### Computed mean nearest-neighbour distance and surface energy for films with (100) faces

The following table holds mean nearest-neighbour distance and surface energy of 9 films with (100) faces, as computed with PET-MAD-S 1.6 in UPET.

```
crystal          crystal structure    film  mean nearest-neighbour distance (Å)  surface energy (J/m²)
Hf2SiC(100)                 Pmn2_1   4.8 Å                                 2.23                    2.6
Ru2AsP(100)                 Pmn2_1   6.4 Å                                 2.32                    1.6
Ta5VC6(100)                   C2/m  13.2 Å                                 2.13                    1.3
Al2CuAu(100)                P2_1/m   6.2 Å                                 2.48                    1.2
Cu2Sb(100)                  P4/nmm   7.9 Å                                 2.54                    0.9
WO3(100)                    P4/ncc  13.2 Å                                 1.78                    0.9
Cd3Hg2Te5(100)               I-4m2   6.9 Å                                 2.79                    0.3
CdPb2S3(100)                  Immm   4.0 Å                                 2.56                    0.2
Sn4PbTe4Se(100)               I4mm   9.0 Å                                 2.95                    0.2
```

The table shows the mean nearest-neighbour distance mostly running against the surface energy: higher surface energy, smaller mean nearest-neighbour distance. Not every pair follows the pattern. For Ru2AsP(100) and WO3(100), the surface energies are 1.6 J/m² and 0.9 J/m², so Ru2AsP(100) has the higher surface energy, yet the mean nearest-neighbour distances are 2.32 Å and 1.78 Å, and the mean nearest-neighbour distance of Ru2AsP(100) is the larger one.